The following table gives the bulk modulus, Debye temperature and minimum optical phonon frequency for 17 crystals of space group C2/m. These values come from PET-OMat-S calculations carried out in UPET.

\begin{tabular}{lrrr}
\hline
crystal & bulk modulus (GPa) & elastic Debye temperature (K) & min. optical phonon at Γ (cm⁻¹) \\
\hline
FeCo2Ni & 175 & 434 & 119 \\
Mn2Fe3 & 175 & 450 & 137 \\
TiTaAl2C4 & 211 & 623 & 116 \\
MnFe3 & 72 & 407 & 114 \\
Hf2Ti3CN4 & 250 & 619 & 143 \\
Ni3Cu5Pt2 & 184 & 353 & 79 \\
La4Ga2N5 & 90 & 301 & 31 \\
Ta4Co7Ag & 203 & 386 & -69 \\
Fe3Te4 & 73 & 282 & 84 \\
CoNi2Cu & 186 & 450 & 133 \\
Ta2O5 & 80 & 268 & 91 \\
WMo5N6 & 348 & 701 & 128 \\
TiAl6W & 123 & 543 & 148 \\
In2NiAg & 76 & 224 & 31 \\
CaZrAl8 & 65 & 400 & 63 \\
AuPd3Sn4 & 88 & 167 & 51 \\
Y3Al4N7 & 151 & 648 & 85 \\
\hline
\end{tabular}

TiAl6W has the highest minimum optical phonon frequency in the table, and Ta4Co7Ag has the lowest minimum optical phonon frequency. Where the minimum optical phonon frequency is higher, the Debye temperature is usually higher too.

The trend does not hold for Mn2Fe3 and Y3Al4N7. Although the minimum optical phonon frequency of Mn2Fe3 is higher (137 cm⁻¹ compared with 85 cm⁻¹), its Debye temperature is lower, at 450 K against 648 K. The 3 crystals that contain titanium have a mean minimum optical phonon frequency of 136 cm⁻¹, compared with 77 cm⁻¹ for the others. The minimum optical phonon frequency of Fe3Te4 (84 cm⁻¹) is close to that of Y3Al4N7 (85 cm⁻¹), whereas their Debye temperature differs clearly, 282 K compared with 648 K. Any negative frequency in the phonon table corresponds to an imaginary mode. Such a mode means that the structure is not stable as given.